## Point defects in crystals that contain germanium: defect formation energy and maximum shift of a host atom

This entry covers 12 point defects in crystals that contain germanium. Their defect formation energy and maximum shift of a host atom come from rev-vdW-DF2 calculations run in CP2K.

```json
[
  {"crystal": "W4Si5Ge3", "crystal structure": "Amm2", "defect": "Si-on-W antisite (next to 2 Ge and 8 Si), cell of 24 atoms", "defect formation energy (eV)": 4.2, "max. shift of a host atom (Å)": 0.21},
  {"crystal": "NbW2Si5Ge", "crystal structure": "Cm", "defect": "Ge-on-W antisite (next to 2 Ge and 8 Si), cell of 27 atoms", "defect formation energy (eV)": 4.1, "max. shift of a host atom (Å)": 0.16},
  {"crystal": "Si5Ge2SnC4", "crystal structure": "Cm", "defect": "Si interstitial, cell of 25 atoms", "defect formation energy (eV)": 3.3, "max. shift of a host atom (Å)": 1.27},
  {"crystal": "Ge", "crystal structure": "R-3m", "defect": "Ge vacancy, +1.6% biaxial strain in the (111) plane, cell of 31 atoms", "defect formation energy (eV)": 2.4, "max. shift of a host atom (Å)": 0.33},
  {"crystal": "Si2Ge5C", "crystal structure": "P3m1", "defect": "C-on-Si antisite (site 1 of 2), cell of 32 atoms", "defect formation energy (eV)": 1.8, "max. shift of a host atom (Å)": 0.30},
  {"crystal": "GeSb2Se4", "crystal structure": "R3m", "defect": "Ge vacancy, cell of 27 atoms", "defect formation energy (eV)": 1.7, "max. shift of a host atom (Å)": 0.21},
  {"crystal": "Ge2TeS", "crystal structure": "R3m", "defect": "Te-on-Ge antisite (6-fold site), cell of 28 atoms", "defect formation energy (eV)": 1.7, "max. shift of a host atom (Å)": 0.27},
  {"crystal": "LaAlGe", "crystal structure": "P-6m2", "defect": "C interstitial, cell of 25 atoms", "defect formation energy (eV)": 1.4, "max. shift of a host atom (Å)": 0.23},
  {"crystal": "GeSn", "crystal structure": "P3m1", "defect": "Ge vacancy (next to 3 Ge and 1 Sn), cell of 31 atoms", "defect formation energy (eV)": 0.6, "max. shift of a host atom (Å)": 2.08},
  {"crystal": "GeO2", "crystal structure": "I-42d", "defect": "O vacancy, cell of 23 atoms", "defect formation energy (eV)": 0.4, "max. shift of a host atom (Å)": 0.40},
  {"crystal": "Ge2PbTe2Se", "crystal structure": "P3m1", "defect": "Se-on-Te antisite (6-fold site), cell of 24 atoms", "defect formation energy (eV)": -0.2, "max. shift of a host atom (Å)": 0.15},
  {"crystal": "PtGeSb2Te5", "crystal structure": "P3m1", "defect": "Sb vacancy (site 2 of 2), cell of 35 atoms", "defect formation energy (eV)": -0.5, "max. shift of a host atom (Å)": 0.21}
]
```

Knowing the maximum shift of a host atom of a crystal in this table tells you little about its defect formation energy. The Ge vacancy in GeSn has the largest maximum shift of a host atom in the table, at 2.08 Å, and the Se-on-Te antisite in Ge2PbTe2Se the smallest, at 0.15 Å.

The defects carry no charge, and the energies assume atoms are exchanged with the pure elements.